The table lists the ionisation energy and band gap of 8 sheets that contain oxygen, calculated with LDA in Quantum ESPRESSO 7.5. Structure relaxation was done separately, with PBE+D3(BJ), before these calculations.

\begin{tabular}{lrrr}
\hline
crystal & form & ionisation energy (eV) & band gap (eV) \\
\hline
NiPtO4 & 2 layers & 7.599 & 0.5 \\
NbIBrO & 2 layers & 5.497 & 0.7 \\
WMoO4 & 2 layers & 6.717 & 0.9 \\
PtO2 & 5 layers & 7.246 & 1.3 \\
Ge2CO2 & 2 layers & 7.878 & 1.4 \\
PbO & 4 layers & 4.999 & 2.0 \\
Mg4H2O5 & 2 layers & 3.852 & 2.7 \\
AsPO4 & 3 layers & 8.958 & 4.0 \\
\hline
\end{tabular}

There is no clear relation between ionisation energy and band gap in this table. In the table, NiPtO4 has the smallest band gap, 0.5 eV, and AsPO4 the largest, 4.0 eV.